### Band gaps across crystals that contain sulfur

For 16 crystals that contain sulfur, we calculated the band gaps. The calculations used HISS and were carried out in the unnamed plane-wave code. The crystal structures were relaxed beforehand with HSE06. The mean atomic mass needs no simulation. Each formula determines it.

```
crystal             mean atomic mass (u)  band gap (eV)
MgGeS3 (R-3)                       38.62          2.207
ZnAlPS (R3m)                       38.85          3.373
SrS3 (Aea2)                        45.95          2.625
Mg2CdSeS2 (Cmc2_1)                 50.69          3.869
GaAg2BS4 (I-4)                     53.06          3.379
Sc2TeS2 (Immm)                     56.33          2.008
BeAg2SnS4 (I-4)                    58.96          2.662
AgGaS2 (P3m1)                      60.43          2.208
Ag3AsS4 (Pmn2_1)                   65.85          2.169
Cu2HgGeS4 (I-42m)                  66.07          1.652
Cd5S4O (I-4m2)                     70.63          2.207
AlAgHg2S4 (I-42m)                  83.03          2.039
Cd2SeS (I-42d)                     83.96          2.156
Bi2SO2 (Pnnm)                      96.40          1.987
Ga2In2Te5S (Cm)                   103.91          0.922
Pb7Se2S5 (C2/m)                   126.33          0.980
```

Crystals with a higher mean atomic mass tend to have a smaller band gap. The tendency does not hold for Cd5S4O and Sc2TeS2. Of the two, Cd5S4O has the higher mean atomic mass, at 70.63 u compared with 56.33 u. But its band gap of 2.207 eV is larger than the 2.008 eV of Sc2TeS2.

A similar case involves GaAg2BS4 and MgGeS3. Here GaAg2BS4 has the higher mean atomic mass of the two, 53.06 u compared with 38.62 u. But its band gap, 3.379 eV, is larger than the 2.207 eV found for MgGeS3. The band gap spans a range from 0.922 eV for Ga2In2Te5S to 3.869 eV for Mg2CdSeS2.